Calculated with PBEsol in GPAW, the density and lattice parameter a of 9 crystals of space group P-6m2 that contain boron are set out below.

\begin{tabular}{lrr}
\hline
crystal & density (g/cm³) & a (Å) \\
\hline
WMoB4 & 9.889 & 3.0023 \\
Na2AlBC2 & 2.389 & 3.1610 \\
Hg3Ge3B2C2 & 8.905 & 3.5589 \\
Zn3Ge3B2C2 & 5.981 & 3.4783 \\
TaMoB4 & 9.499 & 3.0178 \\
VMoB4 & 6.102 & 2.9639 \\
TaVBe2B2 & 8.197 & 3.2111 \\
CrMoB4 & 6.330 & 2.9526 \\
VReB4 & 8.808 & 2.8515 \\
\hline
\end{tabular}

At 3.5589 Å, the lattice parameter a of Hg3Ge3B2C2 is the largest in the table. The lattice parameter a of VReB4, at 2.8515 Å, is the smallest. There is no evident connection here between lattice parameter a and density. For the 3 crystals that contain carbon, the lattice parameter a averages 3.3994 Å. The remaining entries average 2.9999 Å.

Calculations of this kind do not show whether all of these crystals can be made, and some of them exist only on paper.